# Crystals of space group Imm2: computed mean nearest-neighbour distance and density

For 6 crystals of space group Imm2, the mean nearest-neighbour distance and density were calculated with r2SCAN using VASP, and the results are collected in the following table. Some of these crystals exist only on paper, and calculations like these do not show which of them can be made.

| crystal | mean nearest-neighbour distance (Å) | density (g/cm³) |
|---|---|---|
| HfTi2SnO8 | 1.9732 | 6.3 |
| Si7GeSn2 | 2.4281 | 3.7 |
| GeSb2Te2Se2 | 2.6918 | 5.8 |
| ZrHfTaNb2N5 | 2.2024 | 10.5 |
| Na3PN2O6 | 1.6045 | 2.2 |
| In3AsPN | 2.4079 | 5.7 |

Among these crystals, the largest mean nearest-neighbour distance belongs to GeSb2Te2Se2 (2.6918 Å) and the smallest mean nearest-neighbour distance to Na3PN2O6 (1.6045 Å). As far as this table shows, the density cannot be told from the mean nearest-neighbour distance.